Using the unnamed code with HSEsol, we computed ionisation energy and electron affinity for 8 films that contain arsenic. The values follow. All crystal structures had been relaxed with r2SCAN before these calculations.

| crystal | crystal structure | film | ionisation energy (eV) | electron affinity (eV) |
|---|---|---|---|---|
| Ga2BSbAs2(11-20) | P3m1 | 3.9 Å | 5.62 | 3.664 |
| Sr2As(100) | I4/mmm | 4.8 Å | 2.19 | 2.117 |
| AlInBiAs(11-20) | R3m | 20.1 Å | 4.83 | 4.233 |
| Ga5Sb3As2(100) | Imm2 | 6.3 Å | 5.18 | 4.556 |
| Ga4SbAsP2(11-20) | R3m | 10.2 Å | 5.25 | 4.086 |
| AlGaIn4As6(010) | Cm | 18.9 Å | 5.23 | 4.100 |
| CdGeAs2(110) | I-42d | 4.2 Å | 5.76 | 4.252 |
| In5Sb2AsP2(11-20) | R3m | 4.4 Å | 5.51 | 3.467 |

No clear link between the electron affinity and the ionisation energy appears here.